# Computed formation energy, density and mean nearest-neighbour distance of crystals that contain aluminium

Calculations with PBEsol in VASP supplied the formation energy, density and mean nearest-neighbour distance shown here for 10 crystals that contain aluminium. Mean atomic mass is not a calculated result but follows from the chemical formula.

```
crystal     structure  formation energy (eV/atom)  density (g/cm³)  mean nearest-neighbour distance (Å)  mean atomic mass (u)
NaHfAl4            Pm                        0.04             4.57                               2.8189                  51.6
AlCuSn           Ima2                       -0.04             6.75                               2.6398                  69.7
GaAlAs2        P4/mmm                       -0.14             5.56                               2.6374                  61.6
AlGaB2P4         P3m1                       -0.17             3.21                               2.0772                  30.3
AlIn3As2P2         C2                       -0.27             4.78                               2.4642                  72.9
Nb3Al8           C2/m                       -0.34             4.71                               2.7037                  45.0
AlGa5P5N           Cm                       -0.40             4.12                               2.2186                  45.4
Al8Pt7Ru        Pm-3m                       -0.92            12.35                               2.6300                 105.2
KAlSn2O6       P4/mmm                       -1.43             5.21                               2.1409                  39.9
Sc2AlFeO6          R3                       -2.87             4.31                               1.9369                  26.9
```

NaHfAl4 has the largest mean nearest-neighbour distance in the table, at 2.8189 Å, and Sc2AlFeO6 the smallest, at 1.9369 Å. As a rule, though not always, the entries with a larger mean nearest-neighbour distance also show a higher formation energy. For Al8Pt7Ru (mean nearest-neighbour distance 2.6300 Å, formation energy -0.92 eV/atom) and AlGaB2P4 (mean nearest-neighbour distance 2.0772 Å, formation energy -0.17 eV/atom), the tendency fails: the larger mean nearest-neighbour distance belongs to Al8Pt7Ru, yet its formation energy is lower.